Calculations with PBEsol in the unnamed code were carried out for 10 crystals of space group P-3m1, and the resulting elastic constant C12 and band gap are collected below. It is known that PBEsol usually gives smaller band gaps than are measured.

| crystal | C12 (GPa) | band gap (eV) |
|---|---|---|
| SrCaO2 | 73 | 3.01 |
| SnSiO4 | 73 | 1.86 |
| K2PdC2 | 17 | 1.34 |
| Na2PdC2 | 21 | 0.72 |
| Bi2Se3 | 24 | 0.35 |
| HfTi2N3 | 141 | 0.00 |
| Ti2RuC2N | 233 | 0.00 |
| LaAl2N3 | 112 | 0.00 |
| Zr2HfCN2 | 133 | 0.00 |
| ZnNiGe2 | 92 | 0.00 |

Averaged over the 4 crystals that contain nitrogen, the band gap is 0.00 eV. For the remaining crystals the average is 1.21 eV. On the whole, the band gap is smaller where the elastic constant C12 is higher, although the tendency is not strict. One departure from this is found for SrCaO2 compared with Na2PdC2. The elastic constant C12 is higher for SrCaO2 (73 GPa against 21 GPa), but the band gap is larger (3.01 eV against 0.72 eV).